The Poisson's ratio, minimum optical phonon frequency and Young's modulus shown here for 8 crystals of space group Cm are calculated values. VASP 6.6.1 was used, with PBEsol as the method. The mean atomic mass is not a calculated result but follows from the formula.

```
crystal        mean atomic mass (u)  Poisson's ratio  min. optical phonon at Γ (cm⁻¹)  Young's modulus (GPa)
KPTeH2O3                       31.0           0.2230                             69.2                     33
Al4Sb2AsP                      57.2           0.2721                             52.3                     86
Al2InSbP2                      58.7           0.2801                             64.4                     89
AlIn2SbAs2                     88.0           0.2865                             43.8                     70
Zn5SeS4                        53.4           0.3085                             66.8                     87
Y2SiGeO7                       35.5           0.3284                             99.0                    138
Zn3CdS4                        54.6           0.3288                             50.0                     74
CaMg2ZnCd2Se6                  71.1           0.3879                             27.5                     32
```

- The minimum optical phonon frequency of Y2SiGeO7, 99.0 cm⁻¹, is the highest value in the table. At the other end, 27.5 cm⁻¹ is obtained for CaMg2ZnCd2Se6.
- Minimum optical phonon frequency and mean atomic mass tend to run in opposite directions: where the minimum optical phonon frequency is higher, the mean atomic mass is mostly lower.
- This does not hold for every pair. Al2InSbP2 has a higher minimum optical phonon frequency than Zn3CdS4 (64.4 cm⁻¹ against 50.0 cm⁻¹), but a higher mean atomic mass (58.7 u against 54.6 u).